**Calculated band gap, mean nearest-neighbour distance and electron affinity of films with (001) faces**

The table lists 14 films with (001) faces with their band gap, mean nearest-neighbour distance and electron affinity. All values were calculated with PBEsol in the unnamed code.

```
crystal,crystal structure,film,band gap (eV),mean nearest-neighbour distance (Å),electron affinity (eV)
LiCu2F5(001),Cmcm,4.9 Å,0.2,1.8728,7.2
NiWO4(001),P2/c,7.3 Å,0.3,1.8432,6.0
RhAsTe(001),P2_13,6.2 Å,0.3,2.4470,4.5
CdO(001),P4_2/mnm,5.4 Å,0.5,2.1341,5.1
ZrS2(001),P2_1/c,15.6 Å,0.9,2.4878,4.5
Na3SbSe4(001),I-43m,14.8 Å,1.1,2.6917,4.5
Sr10N5Cl2F3(001),–,"13 Å, Cl at the surface",1.2,2.5554,2.0
Al2Ga2GeO8(001),C2/m,15.2 Å,1.5,1.8247,5.3
LuGaO3(001),C2/m,17.9 Å,1.7,1.9019,4.8
Sr5TeSe4(001),I4/m,9.4 Å,2.1,3.0770,2.4
Ca2PN3(001),Cmce,5.6 Å,2.3,1.8541,1.9
HfO2(001),rutile,8.0 Å,3.2,1.9926,2.0
ZrSiO4(001),I4_1/a,5.2 Å,4.2,1.7310,3.2
LiBr(001),–,"14 Å, Li at the surface",4.9,2.6463,1.7
```

The band gap is largest for LiBr(001) (4.9 eV) and smallest for LiCu2F5(001) (0.2 eV). Crystals with a larger electron affinity mostly have a smaller band gap. Al2Ga2GeO8(001) and RhAsTe(001) go against this. Al2Ga2GeO8(001) has a larger electron affinity (5.3 eV against 4.5 eV), yet its band gap is larger (1.5 eV against 0.3 eV). Likewise, ZrSiO4(001) and Sr10N5Cl2F3(001) run against the tendency. For ZrSiO4(001), the electron affinity is 3.2 eV and the band gap is 4.2 eV. For Sr10N5Cl2F3(001), the values are 2.0 eV and 1.2 eV. So ZrSiO4(001) has the larger electron affinity but the larger band gap.